Computed band gap and effective hole mass of crystals that contain tungsten

This table covers 11 crystals that contain tungsten. The columns give band gap and effective hole mass, calculated with PBE using CP2K. The crystal structures were relaxed beforehand with r2SCAN+D3(BJ). The mean atomic mass is not a result of the calculations. It follows from the formula.

```
crystal            band gap (eV)  hole mass (mₑ)  mean atomic mass (u)
WMo3S8 (Pmm2)              0.893            0.73                    61
WMoS4 (Cm)                 0.969            0.69                    68
WMo3Se2S6 (Cm)             0.815            0.80                    68
W2MoS6 (Cm)                1.008            0.81                    73
WMo2Se3S3 (Cm)             0.948            0.81                    79
WMoSe2S2 (Pm)              0.948            0.82                    84
W3SeS5 (Cm)                1.025            0.69                    88
WSeS (P3m1)                0.542            1.03                    98
WSeS (P6_3mc)              0.955            0.73                    98
WMoTe2Se2 (P-6m2)          0.375            0.62                   115
W2TeSe3 (C2/m)             0.853            0.95                   122
```

The band gap and the effective hole mass show no clear relation in this table.